# Point defects in crystals that contain selenium: distance to the site's neighbours and change in volume per atom

The table lists 19 point defects in crystals that contain selenium with their distance to the site's neighbours and change in volume per atom. All values were calculated with PBEsol in VASP.

<table>
<tr><th>crystal</th><th>crystal structure</th><th>defect</th><th>mean distance to neighbours (Å)</th><th>change in volume (%)</th></tr>
<tr><td>Bi3SbTe4Se2</td><td>Cm</td><td>25% As</td><td>2.838</td><td>-5.149</td></tr>
<tr><td>ZrSe2</td><td>P2_1/c</td><td>25% Ta</td><td>2.646</td><td>-4.658</td></tr>
<tr><td>Zn2TeSe</td><td>P2</td><td>S-doped, cell of 24 atoms</td><td>2.394</td><td>-2.888</td></tr>
<tr><td>InAgSe2</td><td>R-3m</td><td>25% Zn</td><td>2.719</td><td>-2.095</td></tr>
<tr><td>Cd6SeS5</td><td>P3m1</td><td>16.7% Ag</td><td>2.497</td><td>-2.069</td></tr>
<tr><td>SnPb2TeSe2</td><td>C2/m</td><td>Al-doped, cell of 30 atoms</td><td>2.728</td><td>-1.404</td></tr>
<tr><td>CdHg2Se3</td><td>P3m1</td><td>Ag-doped, cell of 24 atoms</td><td>2.575</td><td>-1.377</td></tr>
<tr><td>Zn2SeS</td><td>P6_3mc</td><td>25% P</td><td>2.354</td><td>0.070</td></tr>
<tr><td>MgHgTeSe</td><td>P3m1</td><td>25% Al</td><td>2.602</td><td>0.363</td></tr>
<tr><td>InCuSe2</td><td>I-42d</td><td>Ca-doped, cell of 32 atoms</td><td>2.772</td><td>0.900</td></tr>
<tr><td>TiZnCdSe4</td><td>I-4</td><td>Sb-doped, −3% biaxial strain in the (001) plane, cell of 35 atoms</td><td>2.724</td><td>0.972</td></tr>
<tr><td>Cd3Hg3TeSe5</td><td>P3m1</td><td>16.7% In</td><td>2.824</td><td>1.126</td></tr>
<tr><td>ZnHgSeS</td><td>P3m1</td><td>Al-doped, cell of 36 atoms</td><td>2.367</td><td>1.215</td></tr>
<tr><td>Mg5SeS4</td><td>I-4m2</td><td>25% P</td><td>2.594</td><td>1.532</td></tr>
<tr><td>CdCuSe2</td><td>R3m</td><td>7.14% Cl</td><td>2.715</td><td>1.542</td></tr>
<tr><td>MgZn7Se2S6</td><td>P3m1</td><td>5.56% Sb</td><td>2.557</td><td>1.635</td></tr>
<tr><td>GaCuSe2</td><td>I-42d</td><td>12.5% Hf</td><td>2.535</td><td>1.663</td></tr>
<tr><td>Cr2CdSe4</td><td>spinel</td><td>25% Ti</td><td>2.569</td><td>1.675</td></tr>
<tr><td>MgZn5Se3S3</td><td>P3m1</td><td>In-doped, cell of 36 atoms</td><td>2.668</td><td>2.425</td></tr>
</table>

Of all crystals here, In-doped MgZn5Se3S3 has the largest change in volume per atom. Its value is 2.425 %. The smallest change in volume per atom belongs to Bi3SbTe4Se2 with 25% As, with -5.149 %. We see no clear link between the distance to the site's neighbours and the change in volume per atom in these data.

Of the crystals here, 4 contain magnesium. For them the mean change in volume per atom is 1.489 %, against -0.698 % for the others. Bi3SbTe4Se2 with 25% As and Cd3Hg3TeSe5 with 16.7% In are close in distance to the site's neighbours, with 2.838 Å and 2.824 Å. In change in volume per atom they are far apart, at -5.149 % and 1.126 %.